# Maximum gap near the Fermi level and maximum atomic spin moment for a set of point defects in crystals that contain silicon

The table below lists the maximum gap near the Fermi level and maximum atomic spin moment of 10 point defects in crystals that contain silicon, which we calculate with HSE06 in VASP. For the structures, we rely on a prior relaxation with r2SCAN.

| crystal | crystal structure | defect | max. gap near the Fermi level (eV) | max. spin moment of an atom (μB) |
|---|---|---|---|---|
| Cs2SiF6 | Fm-3m | Ga-doped, cell of 36 atoms | 8.4 | 0.2 |
| Ge2SiN4 | P2_1/m | B-doped, cell of 28 atoms | 3.6 | 0.4 |
| MgSiO3 | R-3 | Sb-doped, cell of 40 atoms | 3.5 | 0.4 |
| Mg2SiO4 | P-3m1 | Sb-doped, cell of 42 atoms | 2.9 | 0.3 |
| HfSiO4 | I4_1/amd | Br-doped, cell of 36 atoms | 2.9 | 0.2 |
| Si5SnN8 | Pm | B-doped, cell of 28 atoms | 2.7 | 0.5 |
| Si2N2O | Cmc2_1 | Rh-doped, cell of 30 atoms | 2.7 | 0.6 |
| SnSiO4 | C222_1 | Bi-doped, cell of 24 atoms | 2.1 | 0.3 |
| Cd2SiGeO6 | R3 | Bi-doped, cell of 40 atoms | 1.3 | 0.2 |
| SiBiTe3 | – | Si-on-Bi antisite, sheet, cell of 30 atoms | 0.8 | 0.1 |

The maximum atomic spin moment ranges from 0.1 μB for the Si-on-Bi antisite in SiBiTe3 to 0.6 μB for Rh-doped Si2N2O. Comparing the maximum atomic spin moment with the maximum gap near the Fermi level, we see no consistent pattern in this table. The mean maximum atomic spin moment is 0.5 μB among the 3 crystals that contain nitrogen and 0.2 μB among the others.